**How films that contain platinum differ in work function, mean nearest-neighbour distance, density of states near the Fermi level and surface energy**

The table below lists the work function, mean nearest-neighbour distance, density of states near the Fermi level and surface energy of 10 films that contain platinum, all calculated with PBE in VASP.

```
crystal      crystal structure    film  work function (eV)  mean nearest-neighbour distance (Å)  DOS within 0.2 eV of the Fermi level (states/eV per atom)  surface energy (J/m²)
AuPt(10-10)               R-3m   4.1 Å                5.54                               2.7053                                                      0.944                   1.22
Pt3W(100)               I4/mmm   3.9 Å                5.50                               2.6051                                                      0.909                   2.02
Pt2Mo(001)                Immm   8.4 Å                5.39                               2.7183                                                      0.944                   2.22
VPt2(001)                 Immm  12.6 Å                5.24                               2.7000                                                      1.175                   2.19
MnPt3(111)          Cu3Au type   4.5 Å                5.16                               2.7290                                                      1.181                   1.64
Cu2Pt(100)                C2/m  11.9 Å                4.88                               2.5756                                                      0.528                   1.75
AlCuPt(010)               Ima2   6.5 Å                4.65                               2.4149                                                      0.396                   1.15
PtSb(11-20)          NiAs type  10.6 Å                4.62                               2.7016                                                      0.537                   0.64
AlPt(110)                P2_13  10.4 Å                4.59                               2.5531                                                      0.366                   1.70
BaPtAs(001)              P2_13   6.8 Å                3.32                               2.6940                                                      0.325                   0.59
```

Where the mean nearest-neighbour distance is larger, the density of states near the Fermi level is mostly higher too. The tendency has exceptions, among them BaPtAs(001) and Cu2Pt(100). Although the mean nearest-neighbour distance of BaPtAs(001) is larger, at 2.6940 Å against 2.5756 Å, its density of states near the Fermi level is lower: 0.325 states/eV per atom against 0.528 states/eV per atom. Looking at density of states near the Fermi level alone, MnPt3(111) leads with 1.181 states/eV per atom, and BaPtAs(001) trails with 0.325 states/eV per atom.